The lattice parameter a, elastic constant C44, Debye temperature and shear modulus of crystals of space group P-43m that contain sulfur

We look at the lattice parameter a, elastic constant C44, Debye temperature and shear modulus of 12 crystals of space group P-43m that contain sulfur. The numbers are calculated, not measured. The method is MACE-MPA-0, and the program is MACE 0.3.16.

| crystal | a (Å) | C44 (GPa) | elastic Debye temperature (K) | shear modulus (GPa) |
|---|---|---|---|---|
| Na3TaS4 | 6.894 | 2 | 113.41 | 2.63 |
| Rb4VS4 | 6.640 | 2 | 126.40 | 4.36 |
| K4SeS4 | 6.591 | 5 | 194.93 | 7.25 |
| Li3NbS4 | 6.149 | 5 | 244.22 | 8.91 |
| NbAg3S4 | 6.145 | 7 | 180.92 | 10.92 |
| NaLi4Ag3S4 | 6.081 | 14 | 258.09 | 15.60 |
| TaAu3S4 | 5.877 | 3 | 117.93 | 7.87 |
| ZnCd3S4 | 5.818 | 28 | 229.09 | 17.73 |
| NbCu3S4 | 5.549 | 18 | 292.20 | 24.08 |
| Zn4SeS3 | 5.523 | 44 | 316.73 | 29.72 |
| Cu3BiS4 | 5.473 | 15 | 184.53 | 11.99 |
| Ag4SO | 5.134 | 7 | 112.86 | 5.19 |

Na3TaS4 has the largest lattice parameter a here, 6.894 Å. Ag4SO has the smallest, 5.134 Å. Crystals with a higher elastic constant C44 mostly have a smaller lattice parameter a. This is a tendency, not a strict rule. One exception is ZnCd3S4 against Ag4SO. ZnCd3S4 has the higher elastic constant C44 (28 GPa against 7 GPa). Yet its lattice parameter a is larger: 5.818 Å against 5.134 Å.